### The distance to the site's neighbours and change in volume per atom of point defects in crystals that contain nickel

The table lists 10 point defects in crystals that contain nickel with their distance to the site's neighbours and change in volume per atom. All values were calculated with PET-OMat-S in UPET.

| crystal | crystal structure | defect | mean distance to neighbours (Å) | change in volume (%) |
|---|---|---|---|---|
| AlNi2SbO6 | R3 | Zn-doped, cell of 40 atoms | 2.1018 | 1.9 |
| NiMoO4 | P2/c | Fe-doped, cell of 24 atoms | 2.1416 | 1.6 |
| FeNiB2 | I-4m2 | 10% Cu | 2.2132 | 0.5 |
| Ni3Si | Cu3Au type | 4.17% Co | 2.4677 | -0.1 |
| NiMoSi | half-Heusler | 25% Ga | 2.4897 | 1.5 |
| TiNiSi | Pnma | 12.5% Ga | 2.5370 | 0.9 |
| MnFeCo3Ni3 | P4mm | 16.7% Pd | 2.5545 | 3.2 |
| Zn2NiCu | Pmmm | 12.5% Co, −2.4% biaxial strain in the (010) plane | 2.5859 | -0.6 |
| Ni7Pt | Fm-3m | 3.57% Au | 2.6228 | 1.8 |
| Ni3Cu3Sn2 | P-6m2 | 16.7% Ag | 2.7334 | 3.0 |

The data give no clear trend between the distance to the site's neighbours and the change in volume per atom.